# Table of density, lattice parameter a and Fermi velocity for crystals with the rock-salt structure that contain nitrogen

The table holds density, lattice parameter a and Fermi velocity for 6 crystals with the rock-salt structure that contain nitrogen. The values come from rev-vdW-DF2 calculations run in Quantum ESPRESSO 7.5.

```
crystal	density (g/cm³)	a (Å)	mean Fermi velocity (×10⁵ m/s)
TiN	5.43	4.231	7.1
VN	6.25	4.101	4.3
ZrN	7.28	4.580	10.2
NbN	8.28	4.411	8.6
HfN	13.81	4.524	10.7
TaN	15.19	4.401	10.1
```

On the whole, sorting by density also sorts by Fermi velocity, with some departures. VN and TiN do not fit. The density is higher for VN (6.25 g/cm³ against 5.43 g/cm³), while the Fermi velocity of VN is lower (4.3 ×10⁵ m/s against 7.1 ×10⁵ m/s). Replacing one element by the next one down its group raises the density each time: TiN 5.43 g/cm³, ZrN 7.28 g/cm³, HfN 13.81 g/cm³.